## Calculated maximum zone-centre phonon frequency without LO shift, elastic constant C33, elastic constant C12 and density for crystals that contain germanium

Below are calculated maximum zone-centre phonon frequency without LO shift, elastic constant C33, elastic constant C12 and density for 8 crystals that contain germanium. Method: SevenNet-0, program: SevenNet. Calculations like these don't tell us whether all of these crystals can actually be made. Some of them exist only on paper.

| crystal | max. phonon at Γ, no LO shift (cm⁻¹) | C33 (GPa) | C12 (GPa) | density (g/cm³) |
|---|---|---|---|---|
| Zr3Co3Si2Ge (P-62m) | 321.70 | 201.9 | 118.1 | 7.0 |
| Pd3GeSn2 (R-3m) | 211.66 | 157.6 | 84.1 | 9.3 |
| CaLi4CdGe2 (R-3m) | 357.91 | 45.5 | 23.3 | 3.8 |
| TaSi4Ge5 (I-4m2) | 341.37 | 133.2 | 66.9 | 4.9 |
| Co4GePb (P-6m2) | 232.87 | 225.2 | 307.9 | 10.7 |
| Cu2GeSnO6 (R3) | 569.30 | 122.1 | 150.4 | 6.2 |
| Ti2MoGe2 (P4/mbm) | 268.59 | 161.0 | 160.3 | 7.0 |
| GeO2 (P4_2/mnm) | 775.74 | 443.4 | 134.1 | 5.9 |

Crystals with a higher density mostly have a lower maximum zone-centre phonon frequency without LO shift, though not in every case. Compare Cu2GeSnO6 and TaSi4Ge5: Cu2GeSnO6 has a density of 6.2 g/cm³ and TaSi4Ge5 one of 4.9 g/cm³, so Cu2GeSnO6 has the higher density. Its maximum zone-centre phonon frequency without LO shift is higher, though: 569.30 cm⁻¹ for Cu2GeSnO6, 341.37 cm⁻¹ for TaSi4Ge5.